### Band gaps for a set of crystals of space group Cm that contain nitrogen

The table lists the band gaps of 14 crystals of space group Cm that contain nitrogen, calculated with r2SCAN+rVV10 in VASP 6.6.1. Structural relaxation was carried out beforehand with PBE+D3(BJ). The column of mean atomic masses follows from the formulas and requires no calculation of the crystals.

| crystal | band gap (eV) | mean atomic mass (u) |
|---|---|---|
| NbWN2Cl2 | 0.00 | 63 |
| Al2GaBN4 | 3.42 | 24 |
| GaB3PN3 | 1.42 | 22 |
| AlB7N8 | 2.30 | 13 |
| ScAl2BN4 | 2.32 | 21 |
| Al2InBN4 | 1.93 | 29 |
| NbWBr2N2 | 0.00 | 77 |
| NbWI2N2 | 0.00 | 93 |
| ScB7N8 | 1.41 | 15 |
| InBSbN | 0.00 | 65 |
| GaB3SbN3 | 0.23 | 33 |
| InBBiN | 0.00 | 87 |
| Al2BAsN4 | 0.93 | 24 |
| Ta2PdBr3N3 | 0.74 | 83 |

In general, the mean atomic mass is lower where the band gap is larger. Al2GaBN4 and ScB7N8 do not follow this trend. Al2GaBN4 has the larger band gap (3.42 eV against 1.41 eV), but its mean atomic mass is higher (24 u against 15 u). A further exception is Ta2PdBr3N3: its band gap of 0.74 eV is larger than that of NbWN2Cl2 (0.00 eV), yet its mean atomic mass of 83 u is higher than that of NbWN2Cl2 (63 u). A mean band gap of 2.18 eV is found for the 5 crystals that contain aluminium, and one of 0.42 eV for the rest.